### Formation energy, volume per atom and transverse speed of sound of crystals of space group Imm2

Calculated values of the formation energy, volume per atom and transverse speed of sound are reported for 10 crystals of space group Imm2. MACE was used throughout, with MACE-MPA-0+D3(BJ) as the method.

| crystal | formation energy (eV/atom) | volume per atom (Å³) | transverse speed of sound (km/s) |
|---|---|---|---|
| SiGe2SnO8 | -2.086 | 9.8 | 4.61 |
| Mg3Be2O5 | -2.753 | 9.6 | 4.40 |
| LaYAl2O6 | -3.559 | 10.6 | 4.38 |
| Ga2InN3 | -0.412 | 12.7 | 3.46 |
| Ga2BP3 | -0.227 | 16.9 | 3.35 |
| Mg3Zn4O7 | -2.113 | 12.0 | 3.10 |
| Al2GaB2As5 | -0.099 | 18.7 | 2.91 |
| AlGa2SbAs2 | -0.241 | 24.7 | 2.44 |
| GaIn4As5 | -0.199 | 27.6 | 2.01 |
| In5Sb2As2P | -0.111 | 30.2 | 1.83 |

On the whole, crystals with a higher transverse speed of sound are found to have a smaller volume per atom. An exception is found for SiGe2SnO8 and Mg3Be2O5. The transverse speed of sound of SiGe2SnO8 is higher (4.61 km/s against 4.40 km/s), yet its volume per atom is larger (9.8 Å³ against 9.6 Å³). Of all entries, SiGe2SnO8 shows the highest transverse speed of sound (4.61 km/s) and In5Sb2As2P the lowest (1.83 km/s). The 4 crystals that contain arsenic have a mean transverse speed of sound of 2.30 km/s, compared with 3.88 km/s for the others.